The table below lists the gap between filled and empty levels and maximum atomic spin moment of 8 point defects in crystals that contain tellurium. All values were calculated with PBEsol in SIESTA. Structural relaxation was not part of these runs. It had been done before, with r2SCAN.

```
crystal     crystal structure                               defect  gap between filled and empty levels (eV)  max. spin moment of an atom (μB)
Ga2TeS2                I4_1md                             12.5% As                                       0.5                             0.785
Rb2TeSe4                 C2/m                               25% Nb                                       0.3                             1.063
Mg2AlAgTe4              I-42m           Ti-doped, cell of 40 atoms                                       0.1                             1.058
InTe                        –    Sb-doped, sheet, cell of 36 atoms                                       0.1                             0.391
CrGeTe3                     –  Te vacancy, sheet, cell of 29 atoms                                       0.1                             3.326
GeTe                      R3m                             6.25% Fe                                       0.0                             3.235
InGeSbTe4                   –    Ni-doped, sheet, cell of 28 atoms                                       0.0                             0.443
MgTe                 wurtzite         Mg vacancy, cell of 35 atoms                                       0.0                             0.363
```

- The largest maximum atomic spin moment in this set belongs to the Te vacancy in CrGeTe3 (3.326 μB) and the smallest to the Mg vacancy in MgTe (0.363 μB).
- For this set of crystals, knowing the maximum atomic spin moment says little about the gap between filled and empty levels.
- The 3 crystals that contain germanium have a mean maximum atomic spin moment of 2.335 μB, the others one of 0.732 μB.